Below are the effective hole mass and formation energy for 7 crystals that contain silicon, calculated with PBEsol as implemented in SIESTA 5.4.2.

```
crystal,hole mass (mₑ),formation energy (eV/atom)
SiC (zinc blende),0.488,-0.2596
ZnSiN2 (R-3m),0.648,-0.7458
ZrSiGeN4 (I2_12_12_1),0.928,-1.0644
Si3SnO8 (Immm),1.329,-2.4498
MgSiN2 (I-42d),1.387,-1.4036
Zr3Si3N8 (R3),1.403,-1.4218
Mg2SiGeO6 (Cm),2.829,-2.4887
```

Crystals with a larger effective hole mass tend to have a lower formation energy, though the trend is not strict. This does not hold for MgSiN2 and Si3SnO8: the effective hole mass of MgSiN2 is larger (1.387 mₑ compared with 1.329 mₑ), but its formation energy is higher, -1.4036 eV/atom against -2.4498 eV/atom. The formation energy is highest for SiC, at -0.2596 eV/atom, and lowest for Mg2SiGeO6, at -2.4887 eV/atom.